Computed band gap and maximum atomic spin moment for crystals that contain chlorine

Using VASP 6.6.1 and optB86b-vdW, we obtained the band gap and maximum atomic spin moment of 8 crystals that contain chlorine, listed in the table that follows. All structures were taken from an earlier relaxation with rVV10.

| crystal | structure | band gap (eV) | max. spin moment of an atom (μB) |
|---|---|---|---|
| Ag2ReCl6 | R-3 | 0.59 | 2.29 |
| Li2ReCl6 | R-3 | 0.83 | 2.33 |
| CoCl2 | C2/m | 0.23 | 2.47 |
| NiCl2 | R-3m | 0.80 | 1.44 |
| MnCl2 | R-3m | 1.83 | 4.42 |
| Na2ReCl6 | R-3 | 0.86 | 2.35 |
| FeCl2 | C2/m | 0.00 | 3.48 |
| Au2ReCl6 | R-3 | 0.21 | 2.21 |

Looking at the maximum atomic spin moment, the largest value belongs to MnCl2 (4.42 μB) and the smallest to NiCl2 (1.44 μB). The maximum atomic spin moment and the band gap vary largely independently of each other across the table.